For 9 crystals that contain lead, the mean nearest-neighbour distance and minimum direct gap were calculated with PBE using VASP, and the results are collected in the table below.

\begin{tabular}{lrr}
\hline
crystal & mean nearest-neighbour distance (Å) & minimum direct gap (eV) \\
\hline
Pb4TeSeS2 (P2/m) & 3.05 & 0.35 \\
PtPbCl6 (R-3m) & 2.42 & 1.57 \\
Hf3SnPb2O9 (P4/mmm) & 2.24 & 2.18 \\
ScTaPb2O6 (P4/mmm) & 2.16 & 2.09 \\
SnPb2O4 (P4\_2/mbc) & 2.14 & 2.15 \\
TiSnPb2O6 (I4/m) & 2.13 & 2.19 \\
MgSc2PbO6 (P-6m2) & 2.06 & 0.94 \\
ScPb2AsO6 (Imm2) & 2.05 & 2.58 \\
SrTi2PbO6 (Pmm2) & 2.00 & 2.86 \\
\hline
\end{tabular}

Of the crystals listed, Pb4TeSeS2 has the largest mean nearest-neighbour distance (3.05 Å) and SrTi2PbO6 the smallest (2.00 Å). On the whole, the mean nearest-neighbour distance tends to fall as the minimum direct gap rises. For Hf3SnPb2O9 and MgSc2PbO6 the pattern is reversed: Hf3SnPb2O9 has the larger minimum direct gap (2.18 eV vs 0.94 eV) but the larger mean nearest-neighbour distance (2.24 Å vs 2.06 Å).